Using LDA as implemented in Elk, we computed the Fermi velocity and density of states near the Fermi level of 10 elemental crystals, and the table shows them side by side. The structures themselves come from an earlier relaxation with PBEsol.

| crystal | structure | mean Fermi velocity (×10⁵ m/s) | DOS within 0.2 eV of the Fermi level (states/eV per atom) |
|---|---|---|---|
| W | P6/mmm | 3.9 | 1.3 |
| Te | Pm-3m | 15.5 | 0.6 |
| Si | Pm-3m | 13.2 | 0.4 |
| Al | bcc | 16.5 | 0.4 |
| Sn | I4_1/amd | 12.7 | 0.5 |
| Ir | bcc | 2.9 | 2.5 |
| Rb | bcc | 7.2 | 0.9 |
| Mn | bcc | 3.2 | 2.1 |
| Ag | bcc | 13.8 | 0.3 |
| Li | bcc | 8.2 | 0.5 |

In most rows, Fermi velocity and density of states near the Fermi level pull in opposite directions: a higher Fermi velocity usually comes with a lower density of states near the Fermi level. Te and Si do not fit the pattern. The Fermi velocity of Te, 15.5 ×10⁵ m/s, is higher than that of Si, 13.2 ×10⁵ m/s, but its density of states near the Fermi level is higher: 0.6 states/eV per atom versus 0.4 states/eV per atom.